# Computed values for crystals of space group Cm: volume per atom and effective hole mass

For 10 crystals of space group Cm, the volume per atom and effective hole mass were calculated with r2SCAN+D3(BJ), using VASP, and are collected in the table below.

| crystal | volume per atom (Å³) | hole mass (mₑ) |
|---|---|---|
| W4Se5S3 | 19.587 | 0.765 |
| Y2Bi2Te3Se3 | 31.362 | 0.650 |
| W4TeSe4S3 | 20.261 | 0.844 |
| W5Se4S6 | 19.015 | 0.715 |
| Bi3SbTe4S2 | 31.299 | 0.190 |
| SnSeS | 24.730 | 0.452 |
| GaIn3Se3S | 27.477 | 0.296 |
| Ga2InSe3 | 26.146 | 0.274 |
| Bi3SbTe3Se3 | 31.479 | 0.138 |
| Mo3TeSe5 | 21.352 | 0.987 |

On the whole, the volume per atom and the effective hole mass move in opposite directions: where the volume per atom is larger, the effective hole mass is mostly smaller. Not every pair follows the tendency. Y2Bi2Te3Se3 has the larger volume per atom (31.362 Å³, compared with 26.146 Å³ for Ga2InSe3), yet its effective hole mass is larger (0.650 mₑ, compared with 0.274 mₑ). Another case is Mo3TeSe5 against W5Se4S6. With 21.352 Å³, Mo3TeSe5 has a larger volume per atom than W5Se4S6, which has 19.015 Å³. Even so, the effective hole mass of Mo3TeSe5, 0.987 mₑ, is larger than that of W5Se4S6, 0.715 mₑ. Although Y2Bi2Te3Se3 and Bi3SbTe4S2 are nearly equal in volume per atom, 31.362 Å³ against 31.299 Å³, they differ clearly in effective hole mass, 0.650 mₑ against 0.190 mₑ.